# Table of density of states near the Fermi level and maximum atomic spin moment for point defects in crystals that contain cobalt

The table below holds the density of states near the Fermi level and maximum atomic spin moment for 16 point defects in crystals that contain cobalt. All values are computed with r2SCAN+rVV10 in the unnamed plane-wave code.

```
crystal,crystal structure,defect,DOS within 0.4 eV of the Fermi level (states/eV per atom),max. spin moment of an atom (μB)
Co3W,P6_3/mmc,"Nb-doped, cell of 24 atoms",0.59,0.651
CoPtO2,R-3m,"Re-doped, cell of 28 atoms",0.24,1.190
Al4CoNi3,P4/mmm,"Au-doped, cell of 64 atoms",0.38,1.235
NbAlCo2,Heusler,"Ge-doped, cell of 32 atoms",0.20,1.236
BaCo2Ge2,I4/mmm,25% Zn,0.58,1.317
TaCo2,cubic Laves,"Pd-doped, cell of 24 atoms",1.05,1.571
CoNiCu2,Cm,"Al-doped, cell of 24 atoms",0.66,1.959
Co,fcc,"W-doped, cell of 27 atoms",0.78,1.963
CoRh,R-3m,"Au-doped, cell of 32 atoms",0.96,2.189
Al5Co4Pt,P4/mmm,"Co-on-Al antisite (site 3 of 3), cell of 40 atoms",0.36,2.223
AlFeCo2,Heusler,"Cd-doped, cell of 32 atoms",0.46,2.966
GaFe3Co4,P4/mmm,"Fe vacancy (site 3 of 3), cell of 31 atoms",0.51,3.000
MnCo2Si,Heusler,"Ga-doped, cell of 32 atoms",0.33,3.134
FeCo2Si,Heusler,"Zn-doped, cell of 32 atoms",0.41,3.146
FeCo2Ge,Heusler,"Sb-doped, cell of 32 atoms",0.33,3.174
CoPdO2,R-3m,"Fe-doped, cell of 28 atoms",0.20,3.809
```

In this table I see no clear relation between the density of states near the Fermi level and the maximum atomic spin moment.